### Results for crystals that contain arsenic: maximum atomic spin moments

The values in this table come from revPBE calculations in FLEUR and cover the maximum atomic spin moments of 7 crystals that contain arsenic. All calculations use structures relaxed beforehand with PBE. The mean atomic mass column derives from the formula of each crystal, not from the calculations.

```
crystal   structure  mean atomic mass (u)  max. spin moment of an atom (μB)
EuZn2AsP       P3m1                  77.7                              6.75
CaMn2As2      P-3m1                  60.0                              3.58
LiCrAsI        P3m1                  65.2                              2.99
LiCrAsBr       P3m1                  53.4                              2.98
FeAs           Pnma                  65.4                              1.19
MgVAs2     P6_3/mmc                  56.3                              0.82
MgVAsP        P-6m2                  45.3                              0.00
```

MgVAsP marks the lower end of the maximum atomic spin moment values with 0.00 μB, and EuZn2AsP the upper end with 6.75 μB. The table shows a tendency for the mean atomic mass to increase along with the maximum atomic spin moment. The tendency does not hold between CaMn2As2 and FeAs: the maximum atomic spin moment is 3.58 μB for CaMn2As2 and 1.19 μB for FeAs, but the mean atomic mass is 60.0 u for CaMn2As2 and 65.4 u for FeAs, so CaMn2As2 has the lower mean atomic mass.